I calculated the ionisation energy, electron affinity and band gap of 9 films with (0001) faces with HSE06@PBE, using GPAW, and collected the results in the table below. The geometries were relaxed with PBEsol in a separate step before I ran these calculations.

```
crystal          crystal structure                     film  ionisation energy (eV)  electron affinity (eV)  band gap (eV)
K3Sb(0001)                P6_3/mmc                    5.3 Å                   2.634                    1.66          0.978
Sn3N4(0001)                 P6_3/m                    5.2 Å                   6.471                    5.48          0.994
Ga2Se3(0001)                P6_122                    6.4 Å                   6.239                    3.61          2.631
C(0001)                   P6_3/mmc         18.7 Å, H-capped                   3.621                    0.73          2.896
Al8In2O15(0001)                  –  11 Å, In at the surface                   5.858                    2.17          3.686
Y2O3(0001)                       –   10 Å, Y at the surface                   4.794                    0.99          3.805
Si5S2O8(0001)                    –    9 Å, S at the surface                   7.975                    3.74          4.231
SiO2(0001)                  P3_221                   12.7 Å                   9.733                    4.04          5.697
CO2(0001)                   P3_221                    7.7 Å                  10.636                    3.05          7.587
```

I find the largest band gap for CO2(0001) (7.587 eV) and the smallest band gap for K3Sb(0001) (0.978 eV). Most crystals with a larger band gap also come out with a higher ionisation energy. Against this tendency, the ionisation energy of Y2O3(0001) (4.794 eV) is lower than that of Sn3N4(0001) (6.471 eV), although Y2O3(0001) has a larger band gap (3.805 eV against 0.994 eV). K3Sb(0001) and Sn3N4(0001) have nearly the same band gap (0.978 eV and 0.994 eV), but clearly different ionisation energy: 2.634 eV against 6.471 eV. Of the crystals in the table, 5 contain oxygen. Their mean band gap is 5.001 eV, while the others average 1.875 eV.